Below are maximum shift of a host atom, defect formation energy and outward shift of the neighbours for 15 point defects in crystals that contain arsenic. All values come from PET-OMat-S calculations run in UPET.

```
crystal     crystal structure                                                                                       defect  max. shift of a host atom (Å)  defect formation energy (eV)  mean outward shift of neighbours (Å)
AlIn2SbAs2               P3m1                                                          Al-on-Sb antisite, cell of 24 atoms                          0.151                          1.11                                  −0.1
TiCoAs           half-Heusler                                                                 Ti vacancy, cell of 23 atoms                          0.025                          3.52                                   0.0
Al3SbAs2                 P3m1                                                   Sb vacancy (site 2 of 2), cell of 35 atoms                          0.510                          2.42                                  −0.3
Ga3AlAs4                 P3m1                                            Al-on-Ga antisite (site 2 of 3), cell of 32 atoms                          0.008                         −0.29                                   0.0
Zn3CdAs8                 C222                                                   Zn vacancy (site 2 of 2), cell of 23 atoms                          0.103                          1.03                                   0.0
GaInAsP                  P3m1                                                  In vacancy (next to 4 As), cell of 31 atoms                          0.391                          2.18                                  −0.4
AlInSbAs                 Pmm2                                                                 As vacancy, cell of 31 atoms                          0.561                          2.70                                  −0.1
Al2Ga3AsP4                 Cm                                             Ga-on-P antisite (site 3 of 4), cell of 30 atoms                          0.158                          3.14                                   0.1
AlGa2As2P                Imm2                                                           P-on-As antisite, cell of 30 atoms                          0.071                         −0.18                                  −0.1
Al2AsP                    R3m                                    P-on-Al antisite (next to 3 As and 1 P), cell of 64 atoms                          0.036                          2.42                                   0.0
GaIn3As3P                Pmm2                                            As-on-In antisite (site 1 of 3), cell of 32 atoms                          0.031                          1.53                                   0.0
AlGa2As3                 Imm2  As vacancy (next to 1 Al and 3 Ga), −1% biaxial strain in the (001) plane, cell of 29 atoms                          0.517                          2.94                                  −0.2
GaB5As6                  Pmm2                                             B-on-As antisite (site 3 of 4), cell of 24 atoms                          0.262                          2.30                                  −0.3
In8As5N3                I-4m2                                                   As vacancy (site 1 of 2), cell of 31 atoms                          0.490                          1.12                                  −0.1
Al6SbAs4P                P3m1                                                           P-on-Sb antisite, cell of 48 atoms                          0.225                         −1.19                                  −0.2
```

No crystal in the table exceeds the maximum shift of a host atom of the As vacancy in AlInSbAs, 0.561 Å, and none falls below that of the Al-on-Ga antisite in Ga3AlAs4, 0.008 Å. Maximum shift of a host atom and outward shift of the neighbours mostly change in opposite directions, with larger maximum shifts of a host atom going along with smaller outward shifts of the neighbours. The As vacancy in AlInSbAs and the B-on-As antisite in GaB5As6 go against this. The As vacancy in AlInSbAs has the larger maximum shift of a host atom (0.561 Å against 0.262 Å), yet its outward shift of the neighbours, −0.1 Å, is larger than that of the B-on-As antisite in GaB5As6, −0.3 Å.

Each defect is neutral. Its energy assumes that atoms are exchanged with the pure elements.